Calculated band gap and effective hole mass of crystals that contain phosphorus

The band gap and effective hole mass of 6 crystals that contain phosphorus were computed with SIESTA, using BLYP, and are shown in the following table. Before these calculations, all structures were relaxed with r2SCAN. Mind that the mean atomic mass is not calculated here. It is fixed by the chemical formula.

| crystal | structure | mean atomic mass (u) | band gap (eV) | hole mass (mₑ) |
|---|---|---|---|---|
| BaCd2AsP | P4mm | 94 | 0.409 | 0.38 |
| SrCaCd4P4 | C2/m | 70 | 0.914 | 0.17 |
| AlGaAsP | Pmm2 | 51 | 1.692 | 0.23 |
| Na4Mg4Sb3P | Cm | 49 | 0.628 | 0.28 |
| B2SbP | R3m | 44 | 0.607 | 0.26 |
| Na2Mg2SbP | Cm | 41 | 0.537 | 0.39 |

Of the crystals in the table, Na2Mg2SbP has the largest effective hole mass (0.39 mₑ) and SrCaCd4P4 the smallest (0.17 mₑ). There is a tendency for the band gap to be smaller when the effective hole mass is larger. Compare AlGaAsP with SrCaCd4P4. The effective hole mass of AlGaAsP is larger (0.23 mₑ against 0.17 mₑ), while its band gap is larger (1.692 eV against 0.914 eV), contrary to the tendency. Keep in mind that BLYP usually gives band gaps smaller than those found in measurements.